The table listed the band gaps of 14 crystals that contain oxygen, calculated with LDA in the unnamed code. The mean atomic mass came from the formula alone and needed no calculation.

```
crystal    structure  mean atomic mass (u)  band gap (eV)
HfO2        P4_2/nmc                  70.2           4.48
MgO             R-3m                  20.2           4.37
LiGaO2          R-3m                  27.2           4.35
HfO2            Pbca                  70.2           4.23
ZrO2            Pbca                  41.1           3.76
BiOF          P4/nmm                  81.3           3.04
TiO2            C2/m                  26.6           2.84
TiO2            Pbca                  26.6           2.32
BaO      zinc blende                  76.7           2.18
BiVO4         I4_1/a                  54.0           2.04
LaTiO2N         P2_1                  46.6           1.15
WO3             Pbcm                  58.0           1.09
LaTiO2N         Imma                  46.6           0.86
LaTiO2N         Pmma                  46.6           0.68
```

No clear relation between the band gap and the mean atomic mass appeared in this table. The series TiO2 (Pbca) 2.32 eV, ZrO2 3.76 eV, HfO2 (Pbca) 4.23 eV showed the band gap increasing steadily as one element moved down its group. LDA usually gives band gaps smaller than those measured, and this was expected to apply here as well.